Gap between filled and empty levels, outward shift of the neighbours, maximum atomic spin moment and maximum shift of a host atom across a set of point defects in crystals that contain bromine

The table lists the gap between filled and empty levels, outward shift of the neighbours, maximum atomic spin moment and maximum shift of a host atom of 12 point defects in crystals that contain bromine, all calculated with PBE in VASP 6.6.1.

\begin{tabular}{lrrrrrr}
\hline
crystal & crystal structure & defect & gap between filled and empty levels (eV) & mean outward shift of neighbours (Å) & max. spin moment of an atom (μB) & max. shift of a host atom (Å) \\
\hline
La2I3Br3 & P-6 & La vacancy (next to 3 Br and 6 I), cell of 23 atoms & 0.1 & 0.11 & 0.212 & 1.21 \\
K3BrCl2 & P-3m1 & Br vacancy, cell of 35 atoms & 0.1 & -0.02 & 0.009 & 0.07 \\
Rb2PtBr6 & Fm-3m & Br vacancy, cell of 35 atoms & 0.4 & -0.03 & 0.447 & 0.20 \\
CaBr2 & – & Br vacancy, sheet, cell of 35 atoms & 1.0 & -0.01 & 0.052 & 0.11 \\
Na3GdBr6 & R3 & Na vacancy (site 3 of 3), cell of 29 atoms & 0.0 & 0.11 & 6.764 & 0.12 \\
KNaBr2F8 & I422 & Br vacancy, cell of 23 atoms & 0.9 & 0.92 & 0.399 & 1.90 \\
MoSBr & F-43m & Br-on-Mo antisite, cell of 24 atoms & 0.0 & 0.53 & 0.113 & 0.59 \\
CsRbTeBr6 & F-43m & Rb vacancy, cell of 35 atoms & 0.0 & 0.10 & 0.029 & 0.12 \\
CsRbK2I2Br2 & I-4m2 & K vacancy (next to 4 Br and 2 I), cell of 31 atoms & 0.0 & 0.23 & 0.090 & 0.36 \\
CsLiBr2 & P4/nmm & Br vacancy (6-fold site), cell of 31 atoms & 0.2 & 0.00 & 0.016 & 0.02 \\
K5Br2Cl3 & C2/m & Br vacancy, cell of 29 atoms & 0.1 & -0.01 & 0.010 & 0.02 \\
Na4BrCl3 & Immm & Br vacancy, −0.75\% biaxial strain in the (100) plane, cell of 31 atoms & 0.0 & -0.06 & 0.014 & 0.08 \\
\hline
\end{tabular}

Crystals with a larger outward shift of the neighbours mostly have a larger maximum shift of a host atom as well. An exception is the Br vacancy in CsLiBr2 against the Br vacancy in Rb2PtBr6: the Br vacancy in CsLiBr2 has the larger outward shift of the neighbours of the two (0.00 Å against −0.03 Å), yet its maximum shift of a host atom of 0.02 Å is smaller than that of the Br vacancy in Rb2PtBr6 (0.20 Å). The outward shift of the neighbours ranges from −0.06 Å for the Br vacancy in Na4BrCl3 to 0.92 Å for the Br vacancy in KNaBr2F8.